**Table of elastic constant C33 and bulk modulus for crystals of space group P3m1**

The table covers 13 crystals of space group P3m1. Its columns give the elastic constant C33 and bulk modulus. Every value comes from a calculation with PET-OMat-S in UPET.

```
crystal      C33 (GPa)  bulk modulus (GPa)
Zr3HfNb2N6       357.2              251.79
AlInB4N6         671.9              241.18
NiPtRh2          354.9              226.65
Pt2RuMo3Si3      280.6              191.64
AlCoNi           322.5              150.29
CdCo2O3          203.2              112.32
Ga3CoCu          247.3              110.51
Si5Ge            175.9               82.42
ZrSiGe2          181.8               76.60
Al3Ga3SbP5       153.7               69.49
MgCdSnS3         107.2               63.94
In4SbAs3          88.8               43.49
Ga2In2BiAs3       86.6               42.95
```

AlInB4N6 has the highest elastic constant C33 in the table, at 671.9 GPa. Ga2In2BiAs3 has the lowest, at 86.6 GPa. Crystals with a higher elastic constant C33 mostly have a higher bulk modulus as well. AlInB4N6 and Zr3HfNb2N6 break the tendency. With 671.9 GPa, the elastic constant C33 of AlInB4N6 is higher than the 357.2 GPa of Zr3HfNb2N6. Its bulk modulus, 241.18 GPa, is lower than the 251.79 GPa of Zr3HfNb2N6.